Results for crystals that contain oxygen: effective electron mass and band gap

This table holds calculated effective electron mass and band gap for 6 crystals that contain oxygen. The calculations used PBE and were run in Elk. Structures were taken from an earlier relaxation with PBEsol. The atomic mass column is taken from the formula. It was not calculated.

```
crystal          structure  electron mass (mₑ)  mean atomic mass (u)  band gap (eV)
BaTiO3    cubic perovskite                 0.6                    47            1.8
La2LuYO6              P3m1                 1.6                    64            3.4
In2O3                P-3m1                 0.1                    56            0.7
ZrSnO3    cubic perovskite                 0.3                    52            1.8
HfTiO4                Cmmm                 1.0                    48            2.2
TiO2              P4_2/nmc                 0.7                    27            2.5
```

Of all crystals listed, La2LuYO6 has the largest band gap (3.4 eV) and In2O3 the smallest (0.7 eV). In most cases, the crystal with the larger effective electron mass also has the larger band gap. The tendency does not hold for HfTiO4 and TiO2. Here HfTiO4 has the larger effective electron mass, 1.0 mₑ against 0.7 mₑ, but a smaller band gap, 2.2 eV against 2.5 eV.

Measured band gaps are usually larger than those from PBE.